Calculated work function and density of states near the Fermi level for films with (110) faces

The table below lists work function and density of states near the Fermi level for 15 films with (110) faces, all calculated with PBE in CP2K 2026.2. We did not relax the structures in this step. That had already been done with PBEsol.

| crystal | crystal structure | film | work function (eV) | DOS within 0.2 eV of the Fermi level (states/eV per atom) |
|---|---|---|---|---|
| CuIr(110) | P4/mmm | 3.8 Å | 5.3 | 2.599 |
| LaO(110) | rock salt | 3.6 Å | 3.1 | 1.798 |
| FeRu2Pb(110) | Heusler | 4.4 Å | 4.4 | 1.459 |
| Ti(110) | fcc | 4.3 Å | 3.1 | 1.377 |
| ScVAl2(110) | Pmmm | 6.9 Å | 4.0 | 1.264 |
| TaVRu2(110) | P4/mmm | 8.3 Å | 4.8 | 1.086 |
| Ti2CuAu(110) | P4mm | 6.8 Å | 4.4 | 1.028 |
| TaRe2(110) | I4/mmm | 8.9 Å | 4.9 | 0.798 |
| Ti2TaWN2(110) | P4mm | 4.3 Å | 3.8 | 0.753 |
| ZrRu(110) | CsCl type | 4.6 Å | 4.1 | 0.684 |
| ZnGaNi2(110) | P4/mmm | 8.1 Å | 4.8 | 0.537 |
| HfTiSi4(110) | F222 | 4.2 Å | 3.7 | 0.462 |
| NiPtSiGe(110) | P4mm | 7.1 Å | 4.9 | 0.360 |
| Li2GaIr(110) | F-43m | 10.5 Å | 3.9 | 0.329 |
| ReMoTe2S2(110) | Imm2 | 15.1 Å | 4.7 | 0.302 |

If we split the table, the 4 crystals that contain titanium come to 3.8 eV on average for work function, and the remaining ones to 4.4 eV. There is no obvious pattern connecting work function with density of states near the Fermi level in the table.